**Films with (010) faces: calculated surface energy, mean nearest-neighbour distance and minimum direct gap**

The table below gives surface energy, mean nearest-neighbour distance and minimum direct gap for 12 films with (010) faces. All values were obtained from PBE calculations carried out in VASP.

```
crystal	crystal structure	film	surface energy (J/m²)	mean nearest-neighbour distance (Å)	minimum direct gap (eV)
Cs3ClO(010)	Pnma	4.5 Å	0.08	2.80	1.129
Ag2Te(010)	P2_1/c	4.5 Å	0.21	2.73	0.389
LiSbSe2(010)	Cm	5.7 Å	0.09	2.58	0.780
Ga4SbAs2P(010)	Cm	6.2 Å	0.55	2.45	0.563
Ga3As2P(010)	Imm2	18.0 Å	0.57	2.42	0.949
Zn2SeS(010)	Pmc2_1	6.8 Å	0.29	2.37	1.840
In3AsPN(010)	Cm	6.1 Å	0.59	2.31	0.876
Sc3AlInN5(010)	Imm2	9.0 Å	0.95	2.17	1.192
ScGaN2(010)	Pmmn	4.5 Å	0.81	2.14	2.077
Mg3ZnO4(010)	C2/m	6.0 Å	1.86	2.01	1.469
TiO2(010)	Pbcn	5.6 Å	0.76	1.84	2.782
LaBO3(010)	P2_1/m	7.7 Å	0.98	1.57	3.630
```

- Of all entries, LaBO3(010) shows the largest minimum direct gap and Ag2Te(010) the smallest, at 3.630 eV and 0.389 eV respectively.
- As a rule, though not without exceptions, the crystals with the larger mean nearest-neighbour distances show the smaller minimum direct gaps.
- Cs3ClO(010) runs against this trend. Its mean nearest-neighbour distance is larger than that of Ga4SbAs2P(010) (2.80 Å against 2.45 Å), yet its minimum direct gap is larger (1.129 eV against 0.563 eV).
- The tendency likewise fails for Zn2SeS(010) and Sc3AlInN5(010). At 2.37 Å, the mean nearest-neighbour distance of Zn2SeS(010) is larger than the 2.17 Å of Sc3AlInN5(010), while its minimum direct gap, at 1.840 eV, is larger than that of Sc3AlInN5(010) (1.192 eV).
- A mean minimum direct gap of 2.252 eV is found for the 4 crystals that contain oxygen, compared with 1.083 eV for the rest.